Calculated formation energy, mean nearest-neighbour distance and density for crystals that contain boron

The formation energy, mean nearest-neighbour distance and density tabulated here were calculated for 10 crystals that contain boron. The calculations used LDA and were run in CP2K.

| crystal | structure | formation energy (eV/atom) | mean nearest-neighbour distance (Å) | density (g/cm³) |
|---|---|---|---|---|
| GaBSbAs | P3m1 | 0.2381 | 2.24 | 6.04 |
| B3AsO6 | C2 | -2.3062 | 1.41 | 3.23 |
| BSb | P4/nmm | 0.9316 | 2.18 | 6.31 |
| AlBSb2 | R3m | 0.2924 | 2.36 | 5.13 |
| InB5P2N4 | P3m1 | -0.0700 | 1.74 | 3.56 |
| GaB7PN7 | Imm2 | -0.4295 | 1.51 | 2.79 |
| Al2B3PN4 | Cm | -0.9385 | 1.53 | 2.69 |
| AlB5P6 | Amm2 | 0.1404 | 1.87 | 2.24 |
| B5P3N2 | R3m | -0.4357 | 1.72 | 3.19 |
| AlBSbAs | Pc | 0.1668 | 2.23 | 4.87 |

Crystals with a larger mean nearest-neighbour distance tend, on the whole, to have a higher formation energy as well. GaBSbAs and BSb illustrate an exception: the mean nearest-neighbour distance of GaBSbAs (2.24 Å) is larger than that of BSb (2.18 Å), but the formation energy of GaBSbAs (0.2381 eV/atom) is lower than that of BSb (0.9316 eV/atom). If the table is divided according to whether the crystals contain antimony, the 4 that do have a mean formation energy of 0.4072 eV/atom and the rest -0.6733 eV/atom.